### Formation energy and bulk modulus of crystals of space group P-62m

For 10 crystals of space group P-62m I calculated the formation energy and bulk modulus with SevenNet-l3i5, using SevenNet. The results are in the table. The mean atomic mass was derived from the formula rather than from the runs.

```
crystal   formation energy (eV/atom)  bulk modulus (GPa)  mean atomic mass (u)
PdPtSi                        −0.704                 187                   110
Mg4AsI5                       −0.921                  24                    81
Ti4P2C                        −1.170                 153                    38
YGaTl                         −0.409                  67                   121
YGaSi                         −0.501                  70                    62
Mg4AsBr5                      −1.260                  31                    57
Mg4AsCl5                      −1.504                  37                    35
FeRhGe                        −0.301                 175                    77
NiPdGe                        −0.428                 154                    79
W6P5N                         −0.296                 238                   106
```

- Of all the crystals in the table, W6P5N came out with the highest bulk modulus, 238 GPa, while Mg4AsI5 came out with the lowest bulk modulus, 24 GPa.
- There was a general tendency for a higher formation energy to go with a higher bulk modulus.
- YGaTl and PdPtSi did not fit this. The formation energy of YGaTl was higher (−0.409 eV/atom against −0.704 eV/atom), but its bulk modulus was lower, 67 GPa against 187 GPa.
- Mg4AsI5 and Mg4AsCl5 broke the trend as well: Mg4AsI5 had the higher formation energy (−0.921 eV/atom against −1.504 eV/atom), yet its bulk modulus was lower than that of Mg4AsCl5 (24 GPa against 37 GPa).
- The 3 crystals that contain magnesium had a mean bulk modulus of 31 GPa, against 149 GPa for the rest.
- Down one group, the bulk modulus decreased at each step, as the series Mg4AsCl5 37 GPa, Mg4AsBr5 31 GPa, Mg4AsI5 24 GPa showed.